Calculated density and lattice parameter a for crystals of space group P-31m

I ran CHGNet 0.3.0 calculations in the chgnet package for 9 crystals of space group P-31m. The table gives their density and lattice parameter a.

```
crystal	density (g/cm³)	a (Å)
Li2ZrF6	3.46	5.077
NiP2O6	4.61	4.497
Ti6O	4.63	5.100
CaSb2O6	5.06	5.323
SrSb2O6	5.29	5.366
PbSb2O6	6.65	5.384
Sn6O	6.97	6.132
Hf6O	13.16	5.559
Ta2N	15.46	5.332
```

Crystals with a higher density mostly have a larger lattice parameter a as well. It is a tendency, not a strict rule. Ta2N is one case that doesn't fit. Its density of 15.46 g/cm³ is higher than the 6.65 g/cm³ of PbSb2O6. Its lattice parameter a of 5.332 Å is smaller than the 5.384 Å of PbSb2O6.